For 8 point defects in crystals that contain platinum, the distance to the site's neighbours and substitution energy given here were obtained from calculations with PET-OMat-S+D3(BJ), performed in UPET.

| crystal | crystal structure | defect | mean distance to neighbours (Å) | substitution energy (eV) |
|---|---|---|---|---|
| PtI2 | P-1 | Bi-doped, cell of 36 atoms | 3.024 | -0.20 |
| YPtSb | half-Heusler | As-doped, cell of 24 atoms | 2.819 | 0.43 |
| PtSn2Se6 | P-3m1 | Hf-doped, cell of 36 atoms | 2.682 | -2.44 |
| Pt3SnSe2S6 | P3m1 | Sb-doped, cell of 36 atoms | 2.610 | 0.47 |
| Ti2PdPtSi2 | Pmn2_1 | As-doped, cell of 24 atoms | 2.603 | 0.64 |
| PtSnS4 | P-3m1 | As-doped, cell of 24 atoms | 2.497 | 0.82 |
| ZrPtSi | Pnma | Pd-doped, cell of 24 atoms | 2.491 | 0.50 |
| Cs2PtF6 | Fm-3m | Cu-doped, cell of 36 atoms | 1.905 | 1.22 |

The table shows a tendency for the substitution energy to decrease as the distance to the site's neighbours increases, such that crystals with a larger distance to the site's neighbours mostly have a lower substitution energy. One deviation concerns Bi-doped PtI2 and Hf-doped PtSn2Se6. The distance to the site's neighbours is larger for Bi-doped PtI2, at 3.024 Å against 2.682 Å, but the substitution energy of Bi-doped PtI2, -0.20 eV, is higher than that of Hf-doped PtSn2Se6, -2.44 eV.